**Work function and net spin moment per atom across films with (100) faces**

This brief covers 8 films with (100) faces. The work function and net spin moment per atom in the table come from my r2SCAN calculations in the unnamed plane-wave code. I used structures that had already been relaxed with PBE.

| crystal | crystal structure | film | work function (eV) | net moment per atom (μB) |
|---|---|---|---|---|
| GdPdRuSi2(100) | I-4m2 | 8.2 Å | 4.062 | 1.5 |
| Fe2CoNi(100) | Imm2 | 3.7 Å | 4.057 | 2.2 |
| Ni3Pt(100) | C2/m | 12.7 Å | 4.956 | 0.7 |
| Ni2CuPt(100) | – | 9 Å, Cu at the surface | 4.765 | 0.5 |
| VO2(100) | P4_2/mnm | 6.9 Å | 6.056 | 0.3 |
| GdPd2P2(100) | I4/mmm | 6.2 Å | 4.174 | 1.5 |
| FeCo(100) | Cmmm | 5.6 Å | 3.759 | 2.4 |
| FeNi(100) | C2/m | 8.3 Å | 4.857 | 1.8 |

Crystals with a larger work function mostly have a smaller net spin moment per atom, though not in every case. I note an exception in FeNi(100) and GdPdRuSi2(100). The work function is 4.857 eV for FeNi(100) and 4.062 eV for GdPdRuSi2(100), and the net spin moment per atom is 1.8 μB and 1.5 μB, so the net spin moment per atom of FeNi(100) is larger. The largest work function in the table belongs to VO2(100), at 6.056 eV, and the smallest to FeCo(100), at 3.759 eV.